## Silicon vacancies, calculated density of states near the Fermi level, maximum shift of a host atom and outward shift of the neighbours

This table holds calculated values of the density of states near the Fermi level, maximum shift of a host atom and outward shift of the neighbours for 11 silicon vacancies. All calculations used PBEsol and were run in VASP 6.6.1.

\begin{tabular}{lrrrrr}
\hline
crystal & crystal structure & defect & DOS within 0.4 eV of the Fermi level (states/eV per atom) & max. shift of a host atom (Å) & mean outward shift of neighbours (Å) \\
\hline
Ti5Si3 & P6\_3/mcm & Si vacancy, cell of 31 atoms & 0.8 & 0.1 & -0.007 \\
TiSi & Pnma & Si vacancy, cell of 31 atoms & 0.6 & 0.1 & -0.024 \\
Co3NiSi8 & Cmmm & Si vacancy (next to 2 Co and 2 Ni), cell of 23 atoms & 0.4 & 0.0 & 0.008 \\
W3MoSi8 & P2/m & Si vacancy (site 1 of 4), cell of 23 atoms & 0.4 & 0.1 & -0.028 \\
NbSi2 & P6\_222 & Si vacancy, cell of 26 atoms & 0.4 & 0.1 & -0.024 \\
HfTi2NbSi8 & Pm & Si vacancy (site 7 of 8), cell of 23 atoms & 0.3 & 0.1 & -0.025 \\
Ti2TaNbSi8 & Cm & Si vacancy (site 3 of 6), cell of 23 atoms & 0.3 & 0.1 & -0.018 \\
Si2Pb & P3m1 & Si vacancy (site 1 of 8), cell of 35 atoms & 0.2 & 1.0 & -0.323 \\
Si3C & P3m1 & Si vacancy (site 1 of 9), cell of 35 atoms & 0.2 & 0.7 & -0.536 \\
SiGeC & P3m1 & Si vacancy (3-fold site), cell of 23 atoms & 0.1 & 1.9 & 0.021 \\
Si5GeSnC5 & Cm & Si vacancy (site 4 of 5), cell of 35 atoms & 0.0 & 1.8 & 0.027 \\
\hline
\end{tabular}

In most cases, the crystal with the higher density of states near the Fermi level has the smaller maximum shift of a host atom. An example that does not fit is the Si vacancy in Ti5Si3, whose density of states near the Fermi level (0.8 states/eV per atom) is higher than that of the Si vacancy in Co3NiSi8 (0.4 states/eV per atom), although its maximum shift of a host atom (0.1 Å) is larger than that of the Si vacancy in Co3NiSi8 (0.0 Å). If we take only the 3 crystals that contain carbon, the mean density of states near the Fermi level is 0.1 states/eV per atom, compared with 0.4 states/eV per atom for the remaining ones.